Effective hole mass, minimum direct gap and effective electron mass of crystals of space group P3m1

The 12 crystals of space group P3m1 in the table below were treated with PBE in GPAW 26.7.0, and their calculated effective hole mass, minimum direct gap and effective electron mass are listed. Structural relaxation had been performed separately, using PBEsol, before the properties were calculated.

```
crystal     hole mass (mₑ)  minimum direct gap (eV)  electron mass (mₑ)
LaScO3                 2.0                      3.8               1.046
Mg4Te3Se               0.5                      2.1               0.210
Mg3ZnSe4               0.4                      2.0               0.169
SiSnC2                 0.5                      2.0               0.327
ZnPb3Se4               0.5                      1.3               0.454
TiSi3C4                0.6                      1.1               0.446
HfSi3C4                0.4                      0.9               0.426
SnC                    0.2                      0.9               0.086
MgCdHgS3               0.3                      0.8               0.112
Cd3SnTeSe3             0.4                      0.7               0.121
Zn4Te3Se               0.2                      0.7               0.109
ZrSi3C4                0.2                      0.5               0.243
```

Broadly speaking, the effective hole mass follows the effective electron mass: where one is larger, the other is usually larger. HfSi3C4 and Mg4Te3Se depart from this pattern: with 0.426 mₑ against 0.210 mₑ, HfSi3C4 has the larger effective electron mass, yet its effective hole mass of 0.4 mₑ is smaller than the 0.5 mₑ found for Mg4Te3Se.